# Films that contain nickel compared by density of states near the Fermi level and work function

The table below lists the density of states near the Fermi level and work function of 10 films that contain nickel, all calculated with PBE in GPAW. Before these calculations, each structure was relaxed with another method, PBEsol.

| crystal | crystal structure | film | DOS within 0.2 eV of the Fermi level (states/eV per atom) | work function (eV) |
|---|---|---|---|---|
| NiPdSi2(100) | Pmn2_1 | 10.2 Å | 0.37 | 4.697 |
| TiNbNi2Si4(100) | – | 8 Å, Nb at the surface | 0.52 | 4.356 |
| NiRhAs(100) | P4/nmm | 8.9 Å | 0.53 | 4.846 |
| Al2CoNi(100) | P2_1 | 9.1 Å | 0.59 | 4.532 |
| Ni2B(101) | I4/mcm | 8.0 Å | 0.62 | 4.866 |
| VNi2(001) | – | 8 Å, Ni at the surface | 1.41 | 4.877 |
| NiPt2Ir(010) | – | 8 Å, Ni at the surface | 1.43 | 5.081 |
| NiPt2(0001) | – | 13 Å, Pt at the surface | 1.46 | 5.358 |
| NiPd(100) | – | 13 Å, Pd at the surface | 1.54 | 5.047 |
| NiPdPt3(100) | – | 8 Å, Ni at the surface | 1.70 | 5.115 |

No crystal here exceeds NiPt2(0001) in work function, which reaches 5.358 eV, and none falls below TiNbNi2Si4(100), at 4.356 eV. There is a general tendency in the table for a higher density of states near the Fermi level to go along with a larger work function.

The tendency does not hold everywhere. Compared with NiPdSi2(100), TiNbNi2Si4(100) has a higher density of states near the Fermi level (0.52 states/eV per atom against 0.37 states/eV per atom) but a smaller work function (4.356 eV against 4.697 eV). Of the crystals in the table, 3 contain platinum. Their mean work function is 5.185 eV, against 4.746 eV for the others.